Table of gap between filled and empty levels and maximum atomic spin moment for point defects in crystals that contain oxygen

This table gives gap between filled and empty levels and maximum atomic spin moment for 12 point defects in crystals that contain oxygen. Calculations done in VASP 6.6.1 at the TPSS level. Note on geometry. Relaxed earlier with r2SCAN, a different method.

\begin{tabular}{lrrrr}
\hline
crystal & crystal structure & defect & gap between filled and empty levels (eV) & max. spin moment of an atom (μB) \\
\hline
ZrO2 & P4\_2/nmc & Ta-doped, cell of 24 atoms & 0.00 & 0.63 \\
GeO2 & P4\_2/mnm & Ge vacancy, cell of 23 atoms & 0.00 & 0.49 \\
TaFePb2O6 & Fm-3m & Pb vacancy, cell of 39 atoms & 0.00 & 3.70 \\
ZrHfGe2O8 & I-4 & 12.5\% Ga & 0.00 & 0.09 \\
YNbO4 & P2\_1 & Li interstitial, cell of 25 atoms & 0.03 & 0.36 \\
LiIO3 & P6\_3 & F interstitial, cell of 31 atoms & 0.04 & 0.12 \\
MnAgPO4 & P-1 & Sn-doped, cell of 28 atoms & 0.08 & 4.54 \\
Y2TaNbO8 & C2 & Y vacancy (site 1 of 2), cell of 23 atoms & 0.09 & 0.55 \\
PbHBrO & Pnma & Pb-on-Br antisite, cell of 32 atoms & 0.09 & 1.20 \\
WO3 & ReO3 type & H interstitial, cell of 33 atoms & 0.14 & 0.37 \\
Nb2O5 & Pbam & Sn-doped, cell of 28 atoms & 0.70 & 0.53 \\
BeO & wurtzite & 6.25\% P & 0.75 & 0.34 \\
\hline
\end{tabular}

Sorting by gap between filled and empty levels says little about maximum atomic spin moment here.